The following table contains calculated values of density, mean nearest-neighbour distance and formation energy for 13 crystals of space group P3m1. The calculations were carried out in GPAW with PBE.

```
crystal      density (g/cm³)  mean nearest-neighbour distance (Å)  formation energy (eV/atom)
Si5Ge3                 3.435                               2.4048                      0.0343
ZnHgSeS                6.226                               2.4819                     -0.4441
Ga3CoCu                7.509                               2.4491                     -0.2248
TiMoSi                 5.917                               2.5516                     -0.0638
LaLuO3                 8.050                               2.2948                     -3.3483
HgPbTe2                6.523                               2.9456                     -0.1913
VMnAlC                 5.191                               2.1497                     -0.3463
Si3Ge3Sn2C2            4.757                               2.2041                      0.4512
ZrHfAlN3               8.586                               2.1633                     -1.4173
ZrHfWN3               12.161                               2.2249                     -1.0823
ZrSi7C8                3.551                               1.9206                     -0.1547
CuSbTeSe               6.261                               2.6522                     -0.0472
In2PN                  5.461                               2.2911                      0.1000
```

The highest formation energy in the table is found for Si3Ge3Sn2C2 (0.4512 eV/atom), and the lowest formation energy for LaLuO3 (-3.3483 eV/atom). It can be seen that formation energy and density mostly run in opposite directions: the crystals with a higher formation energy usually have a lower density. Not all crystals follow the trend, as CuSbTeSe and VMnAlC show. The formation energy is higher for CuSbTeSe (-0.0472 eV/atom versus -0.3463 eV/atom), but the density of CuSbTeSe, 6.261 g/cm³, is higher than that of VMnAlC, 5.191 g/cm³.

With PBE, the volume is usually overestimated slightly. As a result, the density is usually slightly too low.